**The Fermi velocity and density of states near the Fermi level of crystals of three elements from calculation**

We calculated the Fermi velocity and density of states near the Fermi level of 8 crystals of three elements with PBE in GPAW and list the results below. Structural relaxation preceded these calculations and used PBEsol. The mean atomic mass requires no calculation, since the formula alone fixes it.

```
crystal  structure  mean atomic mass (u)  mean Fermi velocity (×10⁵ m/s)  DOS within 0.2 eV of the Fermi level (states/eV per atom)
ZnPbTe2       R-3m                   132                            6.10                                                        0.2
ZnHgSe2       R-3m                   106                            4.94                                                        0.4
CuAgSn2       Pmm2                   102                            9.28                                                        0.4
Ti2PdPt       Pmm2                    99                            3.14                                                        1.1
V2GePb        Pmmm                    95                            3.36                                                        0.9
TaSiC2        R-3m                    58                            6.69                                                        0.3
Ni2PCl        P3m1                    46                            1.39                                                        0.9
Ni2NCl       P-4m2                    42                            1.42                                                        0.5
```

No crystal in the table exceeds CuAgSn2 in Fermi velocity, at 9.28 ×10⁵ m/s, and none falls below Ni2PCl, at 1.39 ×10⁵ m/s. Ordered by density of states near the Fermi level, the crystals fall roughly into the reverse order of Fermi velocity. CuAgSn2 is an exception: its density of states near the Fermi level is higher than that of ZnPbTe2 (0.4 states/eV per atom against 0.2 states/eV per atom), yet its Fermi velocity is higher (9.28 ×10⁵ m/s against 6.10 ×10⁵ m/s).